For this exercise I calculated the density and volume per atom of 7 crystals of space group P4/mbm that contain oxygen with rigid-ion Morse, running LAMMPS, and collected the results in the table below. Only the mean atomic mass is not a calculated result here. The formula determines it.

```
crystal    density (g/cm³)  mean atomic mass (u)  volume per atom (Å³)
SrSnO3               6.310                 50.87                 13.39
SrTiO3               5.048                 36.70                 12.07
ScAlO3               4.042                 23.99                  9.86
SrZrO3               5.335                 45.37                 14.12
Sr2TiSnO6            5.714                 43.78                 12.72
Sr2ZrTiO6            5.197                 41.03                 13.11
Sr2ZrSnO6            5.808                 48.12                 13.76
```

A higher mean atomic mass tends to come with a larger volume per atom here, although the pattern is not strict. Not every pair fits. The volume per atom of SrSnO3 is smaller than that of SrZrO3 (13.39 Å³ against 14.12 Å³), although the mean atomic mass of SrSnO3 is higher (50.87 u against 45.37 u). Among the 3 crystals that contain zirconium, the volume per atom averages 13.66 Å³. The remaining crystals average 12.01 Å³. The volume per atom ranges from 9.86 Å³ for ScAlO3 up to 14.12 Å³ for SrZrO3.

Keep in mind that these calculations say nothing about whether each crystal can actually be made. Some are known only on paper.